Density of states near the Fermi level and work function of films with (10-10) faces: calculated values

For 10 films with (10-10) faces, the density of states near the Fermi level and work function were computed at the r2SCAN+rVV10 level with VASP. The values are given in the table. The geometries were taken from an earlier relaxation with PBEsol.

| crystal | crystal structure | film | DOS within 0.2 eV of the Fermi level (states/eV per atom) | work function (eV) |
|---|---|---|---|---|
| LaZnNi(10-10) | P-62m | 12.3 Å | 0.8 | 2.8 |
| La(10-10) | – | 10 Å, La at the surface | 1.7 | 3.2 |
| Y3Mg3AlTl2(10-10) | – | 13 Å, Al at the surface | 0.7 | 3.4 |
| La2Y(10-10) | – | 10 Å, Y at the surface | 1.8 | 3.4 |
| YMgTl(10-10) | – | 13 Å, Tl at the surface | 0.6 | 3.5 |
| TaNb2C3(10-10) | P-3m1 | 8.2 Å | 0.3 | 4.2 |
| Ni3BiAs2(10-10) | – | 9 Å, Bi at the surface | 0.7 | 4.2 |
| Ni6Cu2AuSn3(10-10) | P-3m1 | 3.6 Å | 0.6 | 4.5 |
| Ge3C(10-10) | P6_3mc | 6.2 Å | 0.5 | 4.7 |
| PdTe2(10-10) | CdI2 type | 14.0 Å | 0.3 | 4.9 |

The data showed a general tendency for the density of states near the Fermi level to be lower where the work function was larger. One deviation concerned La2Y(10-10) and LaZnNi(10-10). Although La2Y(10-10) had the larger work function, with 3.4 eV against 2.8 eV, its density of states near the Fermi level (1.8 states/eV per atom) was higher than that of LaZnNi(10-10) (0.8 states/eV per atom). The calculations placed PdTe2(10-10) at the top of the range in work function, with 4.9 eV, and LaZnNi(10-10) at the bottom, with 2.8 eV.